We begin with a table of 6 crystals that contain phosphorus and their formation energy and density. The values come from calculations with r2SCAN, carried out in the unnamed code.

| crystal | structure | formation energy (eV/atom) | density (g/cm³) |
|---|---|---|---|
| Ca3Au3Sb2P | P-6 | −0.871 | 8.01 |
| NbNi4P2 | P4_2/mnm | −0.661 | 7.99 |
| La2PN | R-3m | −1.552 | 5.85 |
| In4As2PN | Cm | −0.202 | 5.64 |
| AlIn3P4 | Amm2 | −0.452 | 4.22 |
| Ge3Sn3P8 | P-6 | 0.097 | 3.69 |

The formation energy ranges from −1.552 eV/atom for La2PN to 0.097 eV/atom for Ge3Sn3P8. Crystals with a higher density tend to have a lower formation energy. An exception is Ca3Au3Sb2P. Its density (8.01 g/cm³) is higher than that of La2PN (5.85 g/cm³), while its formation energy (−0.871 eV/atom) is higher than that of La2PN (−1.552 eV/atom).